## Lattice parameter a, minimum optical phonon frequency and product of resistivity and mean free path computed for a set of crystals of space group P4mm that contain copper

Listed below are 8 crystals of space group P4mm that contain copper with their lattice parameter a, minimum optical phonon frequency and product of resistivity and mean free path, all calculated with PBEsol using VASP.

| crystal | a (Å) | min. optical phonon at Γ (cm⁻¹) | resistivity × mean free path (×10⁻¹⁶ Ω m²) |
|---|---|---|---|
| NiCu2Ir | 2.6107 | 115 | 7.5 |
| TiAlCuPt | 2.8468 | 111 | 9.6 |
| AlCuIrRu | 2.8594 | 155 | 9.7 |
| TaAl3Cu2 | 2.7647 | 61 | 10.0 |
| TiAlCu2 | 2.8927 | 179 | 10.1 |
| TiCu2Mo | 3.1440 | 132 | 11.2 |
| Nb2CuRu | 3.2127 | 148 | 12.4 |
| Ta2CuRu | 3.1944 | 136 | 14.3 |

Among these crystals, the product of resistivity and mean free path is largest for Ta2CuRu (14.3 ×10⁻¹⁶ Ω m²) and smallest for NiCu2Ir (7.5 ×10⁻¹⁶ Ω m²). Most crystals with a larger lattice parameter a also show a larger product of resistivity and mean free path. The tendency does not hold for TiAlCuPt and TaAl3Cu2. Although TiAlCuPt has a larger lattice parameter a, 2.8468 Å against 2.7647 Å, its product of resistivity and mean free path of 9.6 ×10⁻¹⁶ Ω m² is smaller than the 10.0 ×10⁻¹⁶ Ω m² of TaAl3Cu2. For the 3 crystals that contain ruthenium, the mean product of resistivity and mean free path is 12.1 ×10⁻¹⁶ Ω m², against 9.7 ×10⁻¹⁶ Ω m² for the rest.